Here are the calculated mean nearest-neighbour distance and band gap of 10 crystals of space group P-3m1. Method: optB88-vdW, run in SIESTA.

```
crystal    mean nearest-neighbour distance (Å)  band gap (eV)
Bi4SeS                                    3.03            0.0
Ni2SnBi                                   2.61            0.0
GeSb4Te7                                  3.07            0.2
ZrTiS4                                    2.51            0.2
Sc2Ge2Te5                                 2.95            0.7
Sc2Ge2Se5                                 2.75            1.0
Sc2Ge2S5                                  2.63            1.1
Sc2O3                                     2.11            3.4
KAlMo2O8                                  1.87            3.7
ZrSiO4                                    1.76            3.9
```

Crystals with a larger mean nearest-neighbour distance mostly have a smaller band gap. Compare Sc2Ge2Te5 and Ni2SnBi. Sc2Ge2Te5 has a larger mean nearest-neighbour distance (2.95 Å, against 2.61 Å for Ni2SnBi), but a larger band gap (0.7 eV, against 0.0 eV). The band gap goes down with each step down the group. The values are Sc2Ge2S5 1.1 eV, Sc2Ge2Se5 1.0 eV, Sc2Ge2Te5 0.7 eV. The mean band gap is 3.7 eV for the 3 crystals that contain oxygen and 0.5 eV for the rest.